# Table of band gaps for crystals that contain sodium

For 9 crystals that contain sodium I calculated the band gaps with r2SCAN, using the unnamed code. The results are in the table below. Mean atomic masses are not from the calculations but from the formulas.

| crystal | structure | mean atomic mass (u) | band gap (eV) |
|---|---|---|---|
| NaSrHg2 | Heusler | 128 | 0.000 |
| CsNaNb2O6 | P4/mmm | 44 | 1.825 |
| KNa2Cl3 | Immm | 32 | 5.723 |
| NaLiGa2Se4 | C222_1 | 61 | 2.428 |
| NaFeAs | P4/nmm | 51 | 0.000 |
| NaLiCu2O2 | Immm | 32 | 1.710 |
| Na3ClF2 | Immm | 24 | 5.558 |
| NaLiCl2 | R-3m | 25 | 6.434 |
| NaSc2AgSe4 | P4/mmm | 67 | 0.000 |

I see a general tendency for a higher mean atomic mass to go with a smaller band gap. NaLiGa2Se4 does not fit the trend. Compared with NaLiCu2O2, its mean atomic mass is higher (61 u against 32 u), while its band gap is larger (2.428 eV against 1.710 eV). Mean band gap: 5.905 eV for the 3 crystals that contain chlorine, 0.994 eV for all others.